Mean nearest-neighbour distance and density of states near the Fermi level, crystals of space group Pm

Calculated mean nearest-neighbour distance and density of states near the Fermi level for 16 crystals of space group Pm. Method PBEsol, program GPAW.

| crystal | mean nearest-neighbour distance (Å) | DOS within 0.2 eV of the Fermi level (states/eV per atom) |
|---|---|---|
| ZrTiCo2Si4 | 2.40 | 0.511 |
| NiPt2RuGe4 | 2.44 | 0.380 |
| ZrHf3Si2Ge2 | 2.60 | 0.263 |
| Zr2CoCu | 2.63 | 0.897 |
| TiPd2PtSi4 | 2.46 | 0.549 |
| ZrTa2IrSi4 | 2.50 | 0.490 |
| VPtSiGe | 2.47 | 0.630 |
| Ni3IrSi2Ge2 | 2.33 | 0.279 |
| Ti3PtSi4 | 2.47 | 0.636 |
| PdPt3Si3Ge | 2.44 | 0.236 |
| SiGe4Sn2Pb | 2.55 | 0.088 |
| PdPt2RuSi2Ge2 | 2.43 | 0.303 |
| Ni2Ir2SiGe3 | 2.37 | 0.320 |
| Co2Ni2SiGe3 | 2.30 | 0.353 |
| Cu2Ag3AuSn2 | 2.77 | 0.266 |
| Pt3IrGe4 | 2.47 | 0.284 |

Of all entries, Zr2CoCu has the highest density of states near the Fermi level and SiGe4Sn2Pb the lowest (0.897 states/eV per atom and 0.088 states/eV per atom). Density of states near the Fermi level and mean nearest-neighbour distance show no consistent trend here. 10 crystals contain germanium. Their mean density of states near the Fermi level is 0.314 states/eV per atom, against 0.558 states/eV per atom for the rest.